## Computed density and mean nearest-neighbour distance across crystals that contain zinc

Using UPET 0.3.1 with PET-MAD-S 1.6, we calculated the density and mean nearest-neighbour distance of 12 crystals that contain zinc. The results are tabulated here. The mean atomic mass is not a calculated result but follows from the formula.

| crystal | density (g/cm³) | mean nearest-neighbour distance (Å) | mean atomic mass (u) |
|---|---|---|---|
| ZnGeAs2 (I-42d) | 5.29 | 2.45 | 72 |
| CaZn2Cd3S6 (P3m1) | 4.01 | 2.45 | 58 |
| ZnCdWMoO8 (P2) | 6.92 | 1.88 | 49 |
| Mg2ZnC3N6 (C2/m) | 3.01 | 1.46 | 20 |
| ZnCl2 (Pnnm) | 3.61 | 2.39 | 45 |
| Mg2Zn2Te3Se (Pmm2) | 4.55 | 2.60 | 80 |
| Ba2ZnWSe6 (Fm-3m) | 6.38 | 2.73 | 100 |
| Zn2CdS3 (P3m1) | 4.39 | 2.36 | 57 |
| Zn3Cd3Te2C2 (Cmm2) | 6.74 | 2.28 | 81 |
| MgZnF4 (P-42_1m) | 4.10 | 1.99 | 28 |
| Zn5Cd2S7 (R3m) | 4.35 | 2.36 | 55 |
| ZnBe2CdTe3Se (Cm) | 5.39 | 2.43 | 82 |

- The largest mean nearest-neighbour distance in the table belongs to Ba2ZnWSe6 (2.73 Å), the smallest to Mg2ZnC3N6 (1.46 Å).
- Crystals with a larger mean nearest-neighbour distance tend to have a higher mean atomic mass as well.
- This does not hold for CaZn2Cd3S6 and Zn3Cd3Te2C2: CaZn2Cd3S6 has the larger mean nearest-neighbour distance (2.45 Å against 2.28 Å), but its mean atomic mass is lower (58 u against 81 u).
- The mean nearest-neighbour distance barely separates ZnCl2 (2.39 Å) from ZnBe2CdTe3Se (2.43 Å), whereas the mean atomic mass does (45 u versus 82 u).